Comparing maximum atomic spin moments across crystals that contain tantalum

For 7 crystals that contain tantalum, we worked out the maximum atomic spin moments. The method was WC, and the program was FLEUR. The table shows the values. Before these calculations, the structures had been relaxed with a different method, r2SCAN. The mean atomic mass is not a calculated result. It follows from the formula.

```
crystal	max. spin moment of an atom (μB)	mean atomic mass (u)
Sr2TaFeO6 (P4/mmm)	3.2	51
Ta2VCo6Ni3 (R3m)	0.3	79
Ti2Ta2Cu5Ag (P4mm)	0.2	88
TaV2Co6Ni3 (R-3m)	0.4	68
TaCo2Ni (R-3m)	0.0	89
TaFePb2O6 (P4/mmm)	3.3	75
TaAlCo6 (P-6m2)	1.0	70
```

In the table, the maximum atomic spin moment ranges from 0.0 μB for TaCo2Ni to 3.3 μB for TaFePb2O6. So TaFePb2O6 has the largest maximum atomic spin moment and TaCo2Ni the smallest maximum atomic spin moment. Crystals with a larger maximum atomic spin moment mostly have a lower mean atomic mass. This is a trend, not a strict rule. An exception is TaFePb2O6. Its maximum atomic spin moment is larger than that of TaV2Co6Ni3, at 3.3 μB against 0.4 μB. Its mean atomic mass is higher, though, at 75 u against 68 u.